# Volume per atom and maximum zone-centre phonon frequency without LO shift across crystals that contain vanadium

SevenNet calculations with SevenNet-0 give the volume per atom and maximum zone-centre phonon frequency without LO shift of the 9 crystals that contain vanadium listed here.

```
crystal           volume per atom (Å³)  max. phonon at Γ, no LO shift (cm⁻¹)
HfNb2V3N6 (P3m1)                 9.856                                 687.8
HfVO4 (R-3m)                    10.026                                 606.0
V6CN2 (P-31m)                   10.713                                 578.8
Nb3VO8 (P2/m)                   12.289                                 658.6
TaNbV2O10 (Pm)                  13.486                                 908.6
KVCuN2 (P-4m2)                  15.249                                 389.3
YVCoAu (Amm2)                   19.131                                 242.0
VAlBi (P3_112)                  19.276                                 243.6
TaVS5 (Amm2)                    23.503                                 482.4
```

Volume per atom and maximum zone-centre phonon frequency without LO shift tend to move in opposite directions across the table. Compared with HfVO4, TaNbV2O10 has a larger volume per atom, 13.486 Å³ against 10.026 Å³, but a higher maximum zone-centre phonon frequency without LO shift, 908.6 cm⁻¹ against 606.0 cm⁻¹.